Table of shear modulus and bulk modulus for crystals of space group Pmmm

We calculated the shear modulus and bulk modulus of 12 crystals of space group Pmmm with PET-MAD-S 1.6, using UPET. The table collects the results. Mean atomic mass is given for reference. It is determined by the formula, not computed.

```
crystal,shear modulus (GPa),bulk modulus (GPa),mean atomic mass (u)
CsCdIF2,14.1,36,82
Ti2Ta2Si3Ge,65.8,144,77
ZnAgPt2,41.1,157,141
TaNbW2,72.1,183,160
VPdPt,90.2,204,117
CsKCa2As2,13.2,25,67
Sc2PBr2Cl,39.4,63,53
Ti2NbRu4Mo,65.6,182,86
Ta3AgPtW3,75.2,230,175
HfTiW2O8,93.3,245,60
Ta2SiGe,76.0,175,116
Nb8C3N5,113.8,261,53
```

Crystals with a higher shear modulus mostly have a higher bulk modulus too. Compare Ta2SiGe and TaNbW2. The shear modulus of Ta2SiGe is higher, 76.0 GPa against 72.1 GPa, but its bulk modulus is lower: 175 GPa against 183 GPa.